For 12 crystals of space group P2_1/m, the volume per atom and density were calculated in the unnamed plane-wave code with HSE06, and the table collects the results. Unlike the other columns, the mean atomic mass was fixed by the formula alone.

<table>
<tr><th>crystal</th><th>mean atomic mass (u)</th><th>volume per atom (Å³)</th><th>density (g/cm³)</th></tr>
<tr><td>Sr2ZnBiP</td><td>96.11</td><td>31.32</td><td>5.096</td></tr>
<tr><td>SrAgBiSe3</td><td>106.90</td><td>27.56</td><td>6.441</td></tr>
<tr><td>Ba2ZnAsN</td><td>85.79</td><td>26.19</td><td>5.439</td></tr>
<tr><td>ZrPb2</td><td>168.54</td><td>25.10</td><td>11.149</td></tr>
<tr><td>Al2AsP</td><td>39.96</td><td>22.43</td><td>2.959</td></tr>
<tr><td>Ga2AsP</td><td>61.34</td><td>21.89</td><td>4.653</td></tr>
<tr><td>AlAu</td><td>111.98</td><td>17.04</td><td>10.915</td></tr>
<tr><td>ZrRuSi</td><td>73.46</td><td>15.95</td><td>7.650</td></tr>
<tr><td>TiPd</td><td>77.14</td><td>15.36</td><td>8.340</td></tr>
<tr><td>TiPt</td><td>121.47</td><td>15.33</td><td>13.159</td></tr>
<tr><td>Al2Cu</td><td>39.17</td><td>14.62</td><td>4.450</td></tr>
<tr><td>Al2Ni</td><td>37.55</td><td>13.38</td><td>4.659</td></tr>
</table>

- On the whole, the mean atomic mass rose with the density, though not in every case.
- This did not hold for ZrRuSi and Sr2ZnBiP. ZrRuSi had a higher density (7.650 g/cm³, against 5.096 g/cm³ for Sr2ZnBiP), and yet its mean atomic mass was lower: 73.46 u against 96.11 u.
- Sr2ZnBiP was less dense than ZrRuSi although its atoms were heavier, because they took up more room (31.32 Å³ per atom against 15.95 Å³).
- Taken as a group, the 3 crystals that contain phosphorus averaged 4.236 g/cm³ in density, the remaining ones 8.022 g/cm³.
- For density, the extremes were TiPt at 13.159 g/cm³ and Al2AsP at 2.959 g/cm³.